We calculated the maximum shift of a host atom and outward shift of the neighbours for 13 point defects in crystals that contain ruthenium and collected the results in the table below. The method was PBEsol, and the program was VASP.

```
crystal     crystal structure                                                                         defect  max. shift of a host atom (Å)  mean outward shift of neighbours (Å)
IrRuO4                   Cmmm   Ru-on-Ir antisite, −1.5% biaxial strain in the (100) plane, cell of 24 atoms                           0.02                                 -0.02
Ru                        hcp                                                   Ru vacancy, cell of 35 atoms                           0.03                                  0.00
RuO2                 P4_2/mnm                                                    O vacancy, cell of 23 atoms                           0.04                                 -0.01
Ru3Sb              Cu3Au type                                                   Ru vacancy, cell of 31 atoms                           0.04                                 -0.01
TaRuWMo                 F-43m                                                   Ta vacancy, cell of 31 atoms                           0.07                                 -0.03
Al2CuRu                  Amm2                     Ru vacancy (next to 8 Al, 3 Cu and 3 Ru), cell of 23 atoms                           0.08                                 -0.03
Sr2HfRuO6                I4/m                                      O vacancy (6-fold site), cell of 29 atoms                           0.12                                  0.00
RuSi                    P2_13                                            Si-on-Ru antisite, cell of 32 atoms                           0.19                                  0.00
Co2NiRuSi8             I4/mmm                                                   Si vacancy, cell of 23 atoms                           0.19                                 -0.02
Ba3ZnRu2O9              P-3m1                                                   Ru vacancy, cell of 29 atoms                           0.21                                  0.17
YRu2Si2                I4/mmm                                             Y-on-Ru antisite, cell of 25 atoms                           0.27                                  0.27
LiRuN                  P6_3mc  Li-on-Ru antisite, +1.6% biaxial strain in the (0001) plane, cell of 24 atoms                           0.58                                  0.14
LiRuBi2O6                  R3                                     Bi vacancy (site 1 of 2), cell of 29 atoms                           0.68                                  0.24
```

Next we compared the maximum shift of a host atom with the outward shift of the neighbours. Crystals with a larger maximum shift of a host atom mostly had a larger outward shift of the neighbours as well, though not in every case. The trend did not hold for every pair. The Si vacancy in Co2NiRuSi8 had the larger maximum shift of a host atom (0.19 Å against 0.03 Å), yet its outward shift of the neighbours (-0.02 Å) was smaller than that of the Ru vacancy in Ru (0.00 Å).